Calculated values only: band gap and formation energy of 16 crystals that contain thallium, obtained with GPAW at the PBE level.

| crystal | structure | band gap (eV) | formation energy (eV/atom) |
|---|---|---|---|
| Mg10Al3Tl | Cm | 0.000 | -0.003 |
| InTlAs2 | P-4m2 | 0.000 | -0.074 |
| YZnTlC2 | P-4m2 | 0.000 | 0.826 |
| InTl | Fd-3m | 0.000 | 0.022 |
| Tl3AsSe3 | R3m | 0.851 | -0.306 |
| TlNi2Se2 | I4/mmm | 0.000 | -0.252 |
| Mn2GaTlCo4 | R-3m | 0.000 | 0.073 |
| TaNbTl6Se8 | P-43m | 2.123 | -0.591 |
| AlTlCdTe4 | I-4 | 0.463 | -0.335 |
| AlIn2TlSb4 | P-4m2 | 0.000 | -0.070 |
| InTl2AgCl6 | P-3m1 | 2.778 | -0.983 |
| TlNiO3 | R3c | 0.000 | -0.627 |
| Tl3BiF6 | Fm-3m | 1.762 | -1.944 |
| InTlCu2Se2S2 | C2 | 0.000 | -0.355 |
| GaTlSe2 | I222 | 0.309 | -0.349 |
| Zn3TlPt3Sn | Amm2 | 0.000 | -0.198 |

- Between Tl3BiF6 (-1.944 eV/atom) and YZnTlC2 (0.826 eV/atom) lies the whole spread of formation energy in this table.
- Crystals with a larger band gap mostly have a lower formation energy, though not in every case.
- Not every pair fits. Tl3AsSe3 has 0.851 eV for the band gap and TlNiO3 has 0.000 eV, but the formation energy of Tl3AsSe3 (-0.306 eV/atom) is higher than that of TlNiO3 (-0.627 eV/atom).

With PBE, calculated band gaps usually come out smaller than measured values. Caution: being calculated does not mean a crystal can be made. Some in this list exist only on paper.